The table lists the effective electron mass, minimum optical phonon frequency, shear modulus and formation energy of 11 crystals that contain aluminium, calculated with PBE in the unnamed code.

\begin{tabular}{lrrrrr}
\hline
crystal & structure & electron mass (mₑ) & min. optical phonon at Γ (cm⁻¹) & shear modulus (GPa) & formation energy (eV/atom) \\
\hline
ScAl2GaO6 & R3 & 0.4 & 182 & 99.82 & -2.771 \\
Al3InO6 & R3 & 0.3 & 169 & 108.38 & -2.563 \\
LuSc2AlO6 & R3 & 2.0 & 151 & 81.43 & -3.306 \\
ScAlGa2N4 & Pm & 0.3 & 141 & 78.02 & -0.921 \\
Al3InO6 & Cm & 0.3 & 119 & 74.59 & -2.560 \\
Sr4AlSbO8 & C2/m & 0.5 & 96 & 68.83 & -2.564 \\
ScAlP2 & P3m1 & 0.9 & 75 & 17.68 & -0.753 \\
Al2SbAs & R3m & 0.1 & 60 & 33.19 & -0.293 \\
Al2Ga3As4P & R3m & 0.1 & 48 & 42.02 & -0.419 \\
AlGaAg2S4 & I-4 & 0.2 & 37 & 21.21 & -0.646 \\
Zn4AlInO7 & P6\_3/mmc & 0.2 & 27 & 51.46 & -1.736 \\
\hline
\end{tabular}

Shear modulus and minimum optical phonon frequency are positively correlated in this set: crystals whose shear modulus is higher mostly have a higher minimum optical phonon frequency. Compared with ScAlP2, Zn4AlInO7 combines a higher shear modulus (51.46 GPa versus 17.68 GPa) with a lower minimum optical phonon frequency (27 cm⁻¹ versus 75 cm⁻¹), contrary to the tendency stated above.